The table lists the density, volume per atom and formation energy of 11 crystals of space group R3 that contain tin, calculated with r2SCAN in GPAW. Note on the mass column: these values follow from the formulas and are not calculated results.

| crystal | density (g/cm³) | mean atomic mass (u) | volume per atom (Å³) | formation energy (eV/atom) |
|---|---|---|---|---|
| Si5Sn3 | 4.509 | 62.07 | 22.86 | 0.327 |
| Si4GeSn3 | 4.820 | 67.64 | 23.30 | 0.312 |
| SiGe4Sn3 | 5.701 | 84.34 | 24.57 | 0.223 |
| Ge5Sn3 | 5.992 | 89.91 | 24.92 | 0.205 |
| Au4SnSb | 13.554 | 171.39 | 21.00 | 0.058 |
| CuAuSn2 | 9.887 | 124.48 | 20.91 | -0.062 |
| Ru4Si3Sn | 8.873 | 75.91 | 14.21 | -0.408 |
| CsKSnH6O6 | 3.701 | 26.18 | 11.75 | -1.420 |
| ZnCuSn2O6 | 6.781 | 46.23 | 11.32 | -1.478 |
| ZnCdSn2O6 | 7.007 | 51.12 | 12.11 | -1.674 |
| TiCo2SnO6 | 5.852 | 38.04 | 10.79 | -1.957 |

With 0.327 eV/atom, the formation energy of Si5Sn3 is the highest in the table. The formation energy of TiCo2SnO6, -1.957 eV/atom, is the lowest. On the whole, the formation energy and the volume per atom rise together: where the formation energy is higher, the volume per atom is mostly larger too. Not every pair follows the tendency. Si5Sn3 has the higher formation energy (0.327 eV/atom, compared with 0.205 eV/atom for Ge5Sn3), yet its volume per atom is smaller (22.86 Å³, compared with 24.92 Å³). If we take only the 4 crystals that contain oxygen, the mean formation energy is -1.632 eV/atom. The crystals outside this group give a mean of 0.094 eV/atom.